Crystals of space group P4/nmm that contain oxygen and their lattice parameter a, density and minimum direct gap

The table below lists lattice parameter a, density and minimum direct gap for 10 crystals of space group P4/nmm that contain oxygen. All values are calculated, using LDA in VASP.

```
crystal   a (Å)  density (g/cm³)  minimum direct gap (eV)
LiHO     3.4380             1.66                     4.23
YClO     3.8275             4.91                     4.70
LaClO    4.0340             5.74                     3.82
CaCdO2   3.3248             5.97                     1.79
MgCdO2   3.1619             6.32                     1.68
CuBiSO   3.8083             8.72                     0.68
ThSO     3.9216             9.08                     0.84
CuBiSeO  3.8651             9.26                     0.41
PbO      3.9554             9.76                     2.13
ThSeO    3.9832             9.87                     0.53
```

Minimum direct gap and density tend to go opposite ways. Where the minimum direct gap is larger, the density is usually lower. CuBiSO and PbO are a counterexample. With 2.13 eV against 0.68 eV, PbO has the larger minimum direct gap. But its density is higher: 9.76 g/cm³, against 8.72 g/cm³ for CuBiSO. The minimum direct gap ranges from 0.41 eV for CuBiSeO to 4.70 eV for YClO.